Crystals of space group P3m1: formation energy, volume per atom and minimum direct gap

We calculated the formation energy, volume per atom and minimum direct gap of 11 crystals of space group P3m1 with revTPSS, using VASP 6.6.1. The results are listed below.

```
crystal	formation energy (eV/atom)	volume per atom (Å³)	minimum direct gap (eV)
SiC	-0.37	10.332	2.69
Si2GeC3	-0.14	10.798	2.91
Si2PbC3	0.47	12.763	0.98
LuYO3	-3.62	12.988	4.32
Sc3GaIn4N8	-0.59	14.856	0.70
YSc3In4N8	-0.75	15.482	0.83
GaInP2	-0.22	23.015	0.71
MgZnSe2	-0.96	24.529	1.87
Al2SbP	-0.25	24.725	0.46
AlGaInAs3	-0.28	24.731	0.27
Cd2TeSe	-0.44	32.100	0.43
```

Compared pair by pair, the crystal whose volume per atom is larger usually has the smaller minimum direct gap. The tendency does not hold for MgZnSe2 and Sc3GaIn4N8. Although MgZnSe2 has a larger volume per atom (24.529 Å³ against 14.856 Å³), its minimum direct gap of 1.87 eV is larger than the 0.70 eV of Sc3GaIn4N8. Likewise, the minimum direct gap of LuYO3 is larger than that of SiC (4.32 eV against 2.69 eV), even though LuYO3 has the larger volume per atom, 12.988 Å³ against 10.332 Å³. The 3 crystals that contain silicon have a mean volume per atom of 11.298 Å³, the others a mean of 21.553 Å³. Similar volumes per atom do not guarantee similar minimum direct gaps: Si2PbC3 has 12.763 Å³ and 0.98 eV, LuYO3 has 12.988 Å³ and 4.32 eV.